### Effective hole mass, minimum direct gap and formation energy: crystals of space group P-4m2

Below are 9 crystals of space group P-4m2, each with its effective hole mass, minimum direct gap and formation energy as calculated with PBEsol in VASP.

| crystal | hole mass (mₑ) | minimum direct gap (eV) | formation energy (eV/atom) |
|---|---|---|---|
| YScN2 | 1.227 | 1.9 | -1.63 |
| YGaN2 | 1.358 | 1.7 | -0.91 |
| CsKZnSe2 | 1.041 | 1.1 | -0.55 |
| Ti2Pt2SiGe | 0.698 | 0.9 | -0.94 |
| AlIn5P6 | 0.167 | 0.9 | -0.26 |
| GaIn5P6 | 0.126 | 0.6 | -0.22 |
| ZnHgS2 | 0.159 | 0.5 | -0.48 |
| Al3AuAs2Se2 | 0.197 | 0.4 | -0.42 |
| Ga3InB2P6 | 0.241 | 0.3 | -0.15 |

Crystals with a higher formation energy mostly have a smaller effective hole mass. Ga3InB2P6 and ZnHgS2 go against this. Ga3InB2P6 has the higher formation energy, -0.15 eV/atom to -0.48 eV/atom, while its effective hole mass of 0.241 mₑ is larger than the 0.159 mₑ of ZnHgS2. The effective hole mass ranges from 0.126 mₑ for GaIn5P6 up to 1.358 mₑ for YGaN2. Averaged over the 3 crystals that contain indium, the effective hole mass is 0.178 mₑ. Over the remaining ones it is 0.780 mₑ.